## Calculated substitution energy, change in volume per atom, distance to the site's neighbours and maximum gap near the Fermi level for point defects in crystals that contain silicon

The table gives substitution energy, change in volume per atom, distance to the site's neighbours and maximum gap near the Fermi level for 10 point defects in crystals that contain silicon, calculated with PBEsol in VASP 6.6.1.

```
crystal     crystal structure                      defect  substitution energy (eV)  change in volume (%)  mean distance to neighbours (Å)  max. gap near the Fermi level (eV)
Si3SnC4                 P-43m  Al-doped, cell of 32 atoms                     -0.89                  -1.7                            1.987                                 1.6
Si13Ge3                    Cm   P-doped, cell of 32 atoms                      0.14                  -0.6                            2.372                                 0.2
Si7Sn                   I-42m  Ga-doped, cell of 32 atoms                      0.16                  -1.4                            2.407                                 0.3
Mg2HfSiAs4                I-4  Ga-doped, cell of 32 atoms                      0.67                   0.6                            2.454                                 0.8
SiGe              zinc blende  Bi-doped, cell of 32 atoms                      1.34                   2.2                            2.700                                 0.3
Si4SnC5                    Cm  Al-doped, cell of 30 atoms                      1.41                   1.0                            2.002                                 1.0
Si3SnO8                  Cmmm   F-doped, cell of 48 atoms                      2.05                   2.3                            2.070                                 3.0
Mg2SiSnN4                  C2  Ge-doped, cell of 32 atoms                      2.30                   1.3                            1.873                                 2.1
SiO2                   P6_322  Br-doped, cell of 36 atoms                      5.46                   1.8                            2.447                                 3.3
SiC                    P6_3mc  Se-doped, cell of 32 atoms                      5.95                   2.3                            2.071                                 0.8
```

Broadly, change in volume per atom rises with substitution energy. An exception is Ge-doped Mg2SiSnN4. Its substitution energy, 2.30 eV, is higher than that of Bi-doped SiGe, 1.34 eV, but its change in volume per atom, 1.3 %, is smaller than the 2.2 % of Bi-doped SiGe. Substitution energy ranges from -0.89 eV for Al-doped Si3SnC4 to 5.95 eV for Se-doped SiC. The defects are neutral, and their energies are for atoms exchanged with the pure elements.